## Densities of crystals that contain silicon: calculated values

The table lists the densities of 8 crystals that contain silicon, as calculated with PBEsol in the unnamed code. Unlike the other columns, the mean atomic mass follows directly from the formula.

\begin{tabular}{lrr}
\hline
crystal & mean atomic mass (u) & density (g/cm³) \\
\hline
Ta5Si3 (P6\_3/mcm) & 123.63 & 13.04 \\
Si5Pb3 (Pmm2) & 95.25 & 5.96 \\
SrSiSb (R3) & 79.16 & 4.52 \\
Ni4SiGe (Pmn2\_1) & 55.91 & 8.41 \\
Si4GeSn (P-1) & 50.61 & 3.74 \\
Ti3TaSi8 (C222) & 45.77 & 5.47 \\
Mg2ZnSi2 (P2/c) & 34.03 & 3.02 \\
TiSi2SnO8 (P3m1) & 29.23 & 2.26 \\
\hline
\end{tabular}

- For Ta5Si3 a density of 13.04 g/cm³ was obtained, the highest in the set, and for TiSi2SnO8 one of 2.26 g/cm³, the lowest.
- Crystals with a higher density tend to have a higher mean atomic mass as well.
- One exception is given by Ni4SiGe, whose density (8.41 g/cm³) is higher than that of Si5Pb3 (5.96 g/cm³) while its mean atomic mass (55.91 u) is lower than that of Si5Pb3 (95.25 u).
- That Si5Pb3 is less dense than Ni4SiGe despite its heavier atoms follows from the space they occupy. The volume per atom is 26.560 Å³ in Si5Pb3 and 11.044 Å³ in Ni4SiGe, and since density is mean atomic mass over volume per atom, the larger volume of Si5Pb3 decides the comparison.